Results for crystals that contain bismuth: band gaps

The following table holds results for 13 crystals that contain bismuth, namely their band gaps. These were computed with HSEsol in VASP. The calculations start from structures that were relaxed earlier with PBE. The mean atomic mass in the table is not a result of the calculations. It follows directly from the chemical formula.

```
crystal                mean atomic mass (u)  band gap (eV)
ScAl2BiO6 (R3)                        40.39          4.128
LaAl2BiO6 (P4_2/mcm)                  49.78          3.877
AlBiO3 (R3c)                          56.79          3.990
Cs4TaBiF12 (P-3m1)                    63.86          4.376
NaBiO2 (P6_3/mmc)                     65.99          1.149
Cs4TaBiCl12 (P-3m1)                   74.83          2.317
YPb2BiO6 (Fm-3m)                      80.83          3.309
Cs4TaBiBr12 (P-3m1)                  104.47          1.823
GaInBiAs (P3m1)                      117.11          0.000
Ba2SrBiP (P4/mmm)                    120.45          0.000
BiSeI (Pnma)                         138.28          2.174
YPtBi (half-Heusler)                 164.32          0.000
LaPtBi (half-Heusler)                180.99          0.000
```

The series Cs4TaBiF12 4.376 eV, Cs4TaBiCl12 2.317 eV, Cs4TaBiBr12 1.823 eV differs only in one element, taken further down the same group each time. Along it, the band gap decreases at every step. In this table, a higher mean atomic mass mostly goes along with a smaller band gap. LaAl2BiO6 and Cs4TaBiF12 are one counterexample. The mean atomic mass of Cs4TaBiF12 (63.86 u) is higher than that of LaAl2BiO6 (49.78 u), but the band gap of Cs4TaBiF12 (4.376 eV) is larger than that of LaAl2BiO6 (3.877 eV). Among the crystals, 3 contain aluminium. Their mean band gap is 3.998 eV, compared with 1.515 eV for the remaining ones.